Shear modulus, band gap, mean nearest-neighbour distance and maximum zone-centre phonon frequency without LO shift of crystals that contain phosphorus

Here we have 16 crystals that contain phosphorus, and for each of them the shear modulus, band gap, mean nearest-neighbour distance and maximum zone-centre phonon frequency without LO shift as calculated with LDA. The calculations were run in GPAW.

| crystal | structure | shear modulus (GPa) | band gap (eV) | mean nearest-neighbour distance (Å) | max. phonon at Γ, no LO shift (cm⁻¹) |
|---|---|---|---|---|---|
| InP | wurtzite | 34 | 0.671 | 2.5158 | 335.8 |
| In3Sb2P | Imm2 | 26 | 0.000 | 2.6127 | 310.2 |
| In4SbAs2P | P-42m | 27 | 0.000 | 2.5947 | 294.1 |
| In3AsP2 | Imm2 | 33 | 0.259 | 2.5307 | 331.1 |
| MgNiP | half-Heusler | 46 | 0.000 | 2.3778 | 331.7 |
| BP | wurtzite | 169 | 0.790 | 1.9404 | 818.3 |
| BaPd2P2 | I4/mmm | 53 | 0.000 | 2.5830 | 276.4 |
| BP | P6_3/mmc | 49 | 0.000 | 1.8369 | 991.3 |
| Al2GaAs2P | I-4m2 | 44 | 1.268 | 2.4017 | 420.3 |
| AlP | wurtzite | 45 | 1.786 | 2.3517 | 440.1 |
| LiHgP | half-Heusler | 37 | 0.000 | 2.6023 | 273.7 |
| In3As2P | C2 | 30 | 0.000 | 2.5555 | 323.6 |
| Ga4SbAs2P | P-42m | 42 | 0.172 | 2.4298 | 339.7 |
| Co2P | antifluorite | 124 | 0.000 | 2.1949 | 429.7 |
| In4SbP3 | I-42m | 31 | 0.210 | 2.5532 | 327.2 |
| Ba2PI | R-3m | 17 | 0.965 | 3.2570 | 211.3 |

The highest shear modulus in the table belongs to BP (wurtzite), at 169 GPa, and the lowest to Ba2PI, at 17 GPa. There is an inverse tendency here: a higher shear modulus usually comes with a smaller mean nearest-neighbour distance. One exception is BaPd2P2 compared with Ga4SbAs2P. Although the shear modulus of BaPd2P2 is higher, at 53 GPa against 42 GPa, its mean nearest-neighbour distance of 2.5830 Å is larger than the 2.4298 Å of Ga4SbAs2P.